# Table of crystals of space group P-4m2 with Fermi velocity, density of states near the Fermi level and formation energy

The numbers below are calculated, not measured: Fermi velocity, density of states near the Fermi level and formation energy for 12 crystals of space group P-4m2, obtained with PBE in Quantum ESPRESSO.

\begin{tabular}{lrrr}
\hline
crystal & mean Fermi velocity (×10⁵ m/s) & DOS within 0.2 eV of the Fermi level (states/eV per atom) & formation energy (eV/atom) \\
\hline
Cu2SeO & 4.6 & 0.441 & -0.2719 \\
Cu2BrN & 4.3 & 0.586 & 0.4156 \\
TaSiC2 & 4.0 & 0.526 & 0.1797 \\
Cu2NCl & 3.5 & 0.459 & 0.3116 \\
NbSiC2 & 3.4 & 0.665 & 0.2086 \\
Zr2HF & 3.3 & 0.497 & -1.1841 \\
HfSiGe2 & 3.2 & 0.440 & 0.3774 \\
Cu2IN & 3.0 & 0.713 & 0.4623 \\
TiAlN2 & 3.0 & 0.585 & -1.1902 \\
TiAlP2 & 2.2 & 0.767 & -0.4671 \\
TiAlAs2 & 2.0 & 0.786 & -0.3011 \\
TiAlSb2 & 1.6 & 0.932 & 0.0774 \\
\hline
\end{tabular}

As a rough rule, crystals with a higher density of states near the Fermi level here tend to have a lower Fermi velocity, though not in every case. For Cu2BrN and HfSiGe2, the density of states near the Fermi level is 0.586 states/eV per atom and 0.440 states/eV per atom, and the Fermi velocity is 4.3 ×10⁵ m/s and 3.2 ×10⁵ m/s. Here the crystal with the higher density of states near the Fermi level has the higher Fermi velocity, against the tendency. Cu2SeO and HfSiGe2 have nearly the same density of states near the Fermi level (0.441 states/eV per atom and 0.440 states/eV per atom), but their Fermi velocity differs clearly: 4.6 ×10⁵ m/s against 3.2 ×10⁵ m/s. Splitting the table helps here: 4 crystals contain aluminium, with a mean Fermi velocity of 2.2 ×10⁵ m/s, while the others average 3.7 ×10⁵ m/s. Of all the entries, TiAlSb2 has the lowest Fermi velocity (1.6 ×10⁵ m/s), while Cu2SeO has the highest (4.6 ×10⁵ m/s).